Listed below are 7 films with (001) faces together with their electron affinity, ionisation energy and band gap, as calculated with PBE using PySCF. The crystal structures used in these calculations had previously been relaxed with r2SCAN.

| crystal | crystal structure | film | electron affinity (eV) | ionisation energy (eV) | band gap (eV) |
|---|---|---|---|---|---|
| InAs(001) | Pa-3 | 11.3 Å | 4.3 | 4.65 | 0.4 |
| SnS2(001) | Fd-3m | 5.3 Å | 4.7 | 5.77 | 1.1 |
| CsI3(001) | Pnma | 15.1 Å | 4.1 | 5.96 | 1.9 |
| BaSe(001) | rock salt | 16.7 Å | 2.3 | 4.25 | 2.0 |
| SrTe(001) | rock salt | 13.4 Å | 2.0 | 4.12 | 2.1 |
| BaO2(001) | I4/mmm | 10.3 Å | 2.1 | 4.41 | 2.3 |
| LiBr(001) | rock salt | 8.3 Å | 1.8 | 6.81 | 5.0 |

Here the electron affinity varies without clear regard to the ionisation energy.